UPET calculations at the PET-OMAD-S level provide the formation energy, density and volume per atom listed here for 14 crystals of two elements. The column for mean atomic mass is derived from the formula alone.

```
crystal             formation energy (eV/atom)  density (g/cm³)  volume per atom (Å³)  mean atomic mass (u)
Ge2Sn (P-3m1)                           0.0405            5.486                  26.6                 87.99
KCl (CsCl type)                        -1.9329            2.371                  26.1                 37.27
AlIn3 (Cu3Au type)                      0.1106            6.564                  23.5                 92.86
Si3Sn (Pmma)                            0.0879            3.644                  23.1                 50.74
TiSb (NiAs type)                       -0.5144            6.607                  21.3                 84.81
Al3In (Cu3Au type)                      0.1324            4.364                  18.6                 48.94
TaW (P3m1)                              0.3540           17.673                  17.1                182.39
AlGa (CsCl type)                        0.0760            4.700                  17.1                 48.35
W3Mo (P-1)                             -0.0022           17.213                  15.6                161.87
W3Mo (Fm-3m)                           -0.0023           17.215                  15.6                161.87
Al4Pt (I4/mmm)                         -0.3628            6.529                  15.4                 60.60
ReMo (R-3m)                             0.2240           15.570                  15.0                141.08
Si2C (P3m1)                             0.1863            2.971                  12.7                 22.73
NbN (P-62m)                            -1.2931            7.854                  11.3                 53.46
```

As a rule, a higher mean atomic mass goes with a higher density in this table, though not in every case. Against the tendency, Ge2Sn has a higher mean atomic mass than NbN (87.99 u against 53.46 u) and still a density that is lower, 5.486 g/cm³ against 7.854 g/cm³.

Although the atoms of Ge2Sn are heavier, it is the less dense of the two because they take up more room, with a volume per atom of 26.6 Å³ against 11.3 Å³ for NbN. Since density is the mean atomic mass divided by the volume per atom, this accounts for the difference. Averaged over the 3 crystals that contain tungsten, the density is 17.367 g/cm³. For the rest it is 6.060 g/cm³. With 17.673 g/cm³, TaW has the highest density listed, while KCl has the lowest at 2.371 g/cm³.